# Computed electron affinity and band gap for films that contain cadmium

In the following table, 12 films that contain cadmium are compared by their electron affinity and band gap, as calculated with WC in GPAW 26.7.0. The crystal structures were relaxed beforehand with PBEsol.

| crystal | crystal structure | film | electron affinity (eV) | band gap (eV) |
|---|---|---|---|---|
| SrCd2SbAs(11-20) | – | 9 Å, As at the surface | 3.31 | 0.5 |
| SrCd2Sb2(11-20) | – | 9 Å, Sb at the surface | 3.28 | 0.7 |
| Cd2AsCl(11-20) | P3m1 | 8.9 Å | 4.49 | 0.7 |
| Cd3Se2S(010) | Imm2 | 19.1 Å | 4.75 | 1.0 |
| CdTe(10-10) | wurtzite | 15.8 Å | 4.14 | 1.1 |
| MgCd2HgSe4(010) | Cm | 10.7 Å | 4.45 | 1.3 |
| CdS(110) | zinc blende | 14.4 Å | 4.61 | 1.4 |
| HgCdTe2(11-20) | R3m | 4.6 Å | 3.31 | 1.8 |
| MgCdSeS(11-20) | P3m1 | 16.7 Å | 4.23 | 2.0 |
| CdZnS2(11-20) | – | 8 Å, S at the surface | 4.00 | 2.1 |
| Zn2Cd2TeS3(11-20) | – | 8 Å, Te at the surface | 3.68 | 2.1 |
| MgCdSe2(11-20) | R3m | 4.3 Å | 3.64 | 2.4 |

The band gap and the electron affinity of these crystals show no evident connection.